The table below contains 10 crystals of three elements, together with their longitudinal speed of sound, band gap, mean nearest-neighbour distance and maximum zone-centre phonon frequency without LO shift as calculated in CP2K with optB88-vdW.

```json
[
  {"crystal": "AuSnAs", "structure": "C2", "longitudinal speed of sound (km/s)": 3.09, "band gap (eV)": 0.000, "mean nearest-neighbour distance (Å)": 2.60, "max. phonon at Γ, no LO shift (cm⁻¹)": 219.74},
  {"crystal": "La2AlSi", "structure": "Amm2", "longitudinal speed of sound (km/s)": 4.54, "band gap (eV)": 0.000, "mean nearest-neighbour distance (Å)": 2.90, "max. phonon at Γ, no LO shift (cm⁻¹)": 312.34},
  {"crystal": "Al2PN", "structure": "P3m1", "longitudinal speed of sound (km/s)": 8.52, "band gap (eV)": 0.000, "mean nearest-neighbour distance (Å)": 2.04, "max. phonon at Γ, no LO shift (cm⁻¹)": 630.42},
  {"crystal": "Ga2CdS4", "structure": "spinel", "longitudinal speed of sound (km/s)": 4.90, "band gap (eV)": 1.002, "mean nearest-neighbour distance (Å)": 2.51, "max. phonon at Γ, no LO shift (cm⁻¹)": 380.15},
  {"crystal": "TaVMo", "structure": "P3m1", "longitudinal speed of sound (km/s)": 5.05, "band gap (eV)": 0.000, "mean nearest-neighbour distance (Å)": 2.69, "max. phonon at Γ, no LO shift (cm⁻¹)": 220.10},
  {"crystal": "YGaN2", "structure": "P-4m2", "longitudinal speed of sound (km/s)": 5.76, "band gap (eV)": 0.388, "mean nearest-neighbour distance (Å)": 2.10, "max. phonon at Γ, no LO shift (cm⁻¹)": 601.25},
  {"crystal": "CdPbAs2", "structure": "I-42d", "longitudinal speed of sound (km/s)": 3.21, "band gap (eV)": 0.000, "mean nearest-neighbour distance (Å)": 2.72, "max. phonon at Γ, no LO shift (cm⁻¹)": 188.71},
  {"crystal": "HfVN2", "structure": "P-6m2", "longitudinal speed of sound (km/s)": 6.68, "band gap (eV)": 0.000, "mean nearest-neighbour distance (Å)": 2.15, "max. phonon at Γ, no LO shift (cm⁻¹)": 638.74},
  {"crystal": "InBSb2", "structure": "R3m", "longitudinal speed of sound (km/s)": 3.72, "band gap (eV)": 0.000, "mean nearest-neighbour distance (Å)": 2.47, "max. phonon at Γ, no LO shift (cm⁻¹)": 487.00},
  {"crystal": "LiInSe2", "structure": "P-4m2", "longitudinal speed of sound (km/s)": 3.54, "band gap (eV)": 1.050, "mean nearest-neighbour distance (Å)": 2.56, "max. phonon at Γ, no LO shift (cm⁻¹)": 361.65}
]
```

As a general tendency, the maximum zone-centre phonon frequency without LO shift is higher where the longitudinal speed of sound is higher. One exception concerns TaVMo and InBSb2. The longitudinal speed of sound is higher for TaVMo (5.05 km/s) than for InBSb2 (3.72 km/s), while the maximum zone-centre phonon frequency without LO shift of TaVMo, at 220.10 cm⁻¹, is lower than that of InBSb2, at 487.00 cm⁻¹.